Minimum direct gap and density of crystals of space group R-3 that contain oxygen

Each row holds one of 10 crystals of space group R-3 that contain oxygen, with its minimum direct gap and density as calculated by PBEsol in VASP 6.6.1.

| crystal | minimum direct gap (eV) | density (g/cm³) |
|---|---|---|
| Hf3SiO8 | 4.125 | 9.39 |
| La4Hf3O12 | 4.252 | 8.42 |
| SrHfO3 | 4.616 | 7.18 |
| Sr2LaTaO6 | 3.902 | 6.53 |
| NaTaO3 | 4.709 | 6.48 |
| MnZnO3 | 1.492 | 5.78 |
| VCuO3 | 0.693 | 5.54 |
| BaNi2P2O8 | 1.528 | 4.84 |
| TiMnO3 | 1.280 | 4.78 |
| TiSnO3 | 1.454 | 4.67 |

The density ranges from 4.67 g/cm³ for TiSnO3 to 9.39 g/cm³ for Hf3SiO8. As a rule, though not without exceptions, the density is higher where the minimum direct gap is larger.

NaTaO3 and Hf3SiO8 run against this tendency: NaTaO3 has the larger minimum direct gap (4.709 eV against 4.125 eV), yet its density is lower (6.48 g/cm³ against 9.39 g/cm³). The 3 crystals that contain hafnium have a mean density of 8.33 g/cm³. The others average 5.52 g/cm³.